## Computed density of states near the Fermi level and maximum atomic spin moment for crystals that contain sulfur

For 9 crystals that contain sulfur, the following table gives the density of states near the Fermi level and maximum atomic spin moment as calculated with LDA in VASP 6.6.1. For the geometry, we relied on structures that had already been relaxed with PBE. The mean atomic mass is not a result of the calculations. It follows directly from the formula. These results do not show whether each crystal can be made. Some of them exist only on paper so far.

| crystal | mean atomic mass (u) | DOS within 0.2 eV of the Fermi level (states/eV per atom) | max. spin moment of an atom (μB) |
|---|---|---|---|
| VMnB2S6 (R-3) | 32.0 | 0.5 | 3.847 |
| MnCoS2 (R-3m) | 44.5 | 0.8 | 3.756 |
| MnCrS2 (Imm2) | 42.8 | 0.9 | 3.438 |
| Cr2CuS4 (P2/m) | 42.3 | 0.6 | 2.602 |
| TiCrS3 (R3c) | 39.2 | 0.4 | 2.110 |
| Cr2CuS4 (C2/m) | 42.3 | 0.7 | 1.095 |
| NbVS4 (Cmmm) | 45.3 | 0.7 | 0.181 |
| Co2NiSn2S2 (C2/m) | 68.3 | 0.9 | 0.002 |
| Sr2TiMoS6 (I4/m) | 51.1 | 0.5 | 0.000 |

- As a rule of thumb, the maximum atomic spin moment tends to be smaller where the mean atomic mass is higher. There are exceptions.
- Not every crystal fits, though. MnCoS2 has a higher mean atomic mass than TiCrS3 (44.5 u against 39.2 u), yet a larger maximum atomic spin moment (3.756 μB against 2.110 μB).
- With mean atomic mass values of 44.5 u and 45.3 u, MnCoS2 and NbVS4 are hard to tell apart, but their maximum atomic spin moment of 3.756 μB and 0.181 μB sets them clearly apart.